The electron affinity, band gap and ionisation energy of the 10 single layers in the following table are calculated values, obtained with HSE06 as implemented in VASP. The calculations start from structures that had already been relaxed with PBE.

| crystal | electron affinity (eV) | band gap (eV) | ionisation energy (eV) |
|---|---|---|---|
| SnSe2 | 5.2 | 1.417 | 6.6 |
| SiSn2S6 | 5.1 | 2.140 | 7.3 |
| VReS4 | 4.9 | 1.730 | 6.6 |
| PbBi2Te4 | 4.4 | 1.443 | 5.8 |
| Cu2Te4BrCl | 4.2 | 1.813 | 6.0 |
| MnBr2 | 3.1 | 4.230 | 7.3 |
| AsN | 2.9 | 2.885 | 5.7 |
| In2TlI3 | 2.4 | 2.903 | 5.3 |
| GeSiC2 | 2.3 | 3.095 | 5.4 |
| TlBr | 2.2 | 3.806 | 6.0 |

Among the entries, MnBr2 has the largest band gap at 4.230 eV, while SnSe2 has the smallest, at 1.417 eV. There is a general tendency for the band gap to be smaller in crystals whose electron affinity is larger. The tendency does not hold for every pair. SiSn2S6 has the larger electron affinity (5.1 eV against 4.4 eV for PbBi2Te4), yet its band gap of 2.140 eV is larger than that of PbBi2Te4, at 1.443 eV.